## Table of minimum optical phonon frequency and density for crystals of four elements

Recorded below are the minimum optical phonon frequency and density of 7 crystals of four elements. Every value was calculated with MACE-MPA-0+D3(BJ) using MACE 0.3.16.

```
crystal	structure	min. optical phonon at Γ (cm⁻¹)	density (g/cm³)
CdAgPO4	Cmcm	46.5	5.880
AlGaSeS	P3m1	28.9	3.700
YAlCO	P6_3mc	97.0	4.482
Sr2NbBiO6	I4/m	-113.0	6.316
MgZnCd2S4	P3m1	27.6	3.984
K2LaLuTe4	C2/m	51.1	5.305
SrCaTi2O6	Fm-3m	-170.1	4.502
```

The highest density belongs to Sr2NbBiO6 (6.316 g/cm³) and the lowest to AlGaSeS (3.700 g/cm³). Between minimum optical phonon frequency and density the table reveals no consistent trend. Any negative phonon frequency in the table is to be read as an imaginary frequency. It indicates that the structure is unstable in this form.